Point defects in crystals that contain nitrogen: substitution energy, distance to the site's neighbours and density of states near the Fermi level

The table below gives substitution energy, distance to the site's neighbours and density of states near the Fermi level for 7 point defects in crystals that contain nitrogen, calculated with r2SCAN using the unnamed plane-wave code.

| crystal | crystal structure | defect | substitution energy (eV) | mean distance to neighbours (Å) | DOS within 0.4 eV of the Fermi level (states/eV per atom) |
|---|---|---|---|---|---|
| HfN | NiAs type | O-doped, cell of 48 atoms | -1.438 | 2.312 | 0.24 |
| ZrN | rock salt | Ta-doped, cell of 54 atoms | 1.980 | 2.246 | 0.32 |
| Hf2TiN3 | P2_1/m | O-doped, cell of 24 atoms | -1.075 | 2.310 | 0.35 |
| MoN | P6_3/mmc | Zn-doped, cell of 32 atoms | 1.304 | 2.251 | 0.35 |
| W2N3 | – | C-doped, sheet, cell of 35 atoms | 2.258 | 2.021 | 0.35 |
| TiN | rock salt | Lu-doped, cell of 32 atoms | 0.559 | 2.208 | 0.38 |
| Ta2CN | Cmc2_1 | O-doped, cell of 32 atoms | -1.911 | 2.279 | 0.47 |

As a rule, the distance to the site's neighbours is smaller where the substitution energy is higher. This is a tendency, not a strict law. Compare O-doped HfN with O-doped Ta2CN. Although O-doped HfN has the higher substitution energy (-1.438 eV, against -1.911 eV), its distance to the site's neighbours of 2.312 Å is larger than the 2.279 Å of O-doped Ta2CN. Of the crystals listed, O-doped HfN has the largest distance to the site's neighbours (2.312 Å) and C-doped W2N3 the smallest (2.021 Å).

Defect energies in this set are for neutral defects, with atoms exchanged with the pure elements.